# Worked example: density, effective hole mass and mean nearest-neighbour distance of crystals of space group Pnma

Consider the following 9 crystals of space group Pnma. Their density, effective hole mass and mean nearest-neighbour distance were calculated using VASP at the r2SCAN level, and the results are given in the table.

```
crystal    density (g/cm³)  hole mass (mₑ)  mean nearest-neighbour distance (Å)
Bi2Se3               7.320           0.559                                 2.77
TlAgTe               8.546           0.566                                 3.00
NaScSe2O6            3.729           1.872                                 1.82
SrZnO2               5.550           1.649                                 2.12
BiSeCl               6.093           1.521                                 2.81
BiSeBr               6.366           1.408                                 2.84
BiSeI                6.548           1.229                                 2.89
Sr2Ge                4.071           0.322                                 3.21
KBaI3                3.714           1.151                                 3.45
```

At one end of the range of effective hole masses stands NaScSe2O6, with 1.872 mₑ. At the other end is Sr2Ge, with 0.322 mₑ. As a general tendency, where the effective hole mass is larger, the mean nearest-neighbour distance is smaller. Compare BiSeI with Bi2Se3: BiSeI has the larger effective hole mass, 1.229 mₑ as against 0.559 mₑ, and yet its mean nearest-neighbour distance (2.89 Å) is larger than that of Bi2Se3 (2.77 Å). The series BiSeCl 1.521 mₑ, BiSeBr 1.408 mₑ, BiSeI 1.229 mₑ shows the effective hole mass falling steadily as one element is replaced by the next one down its group.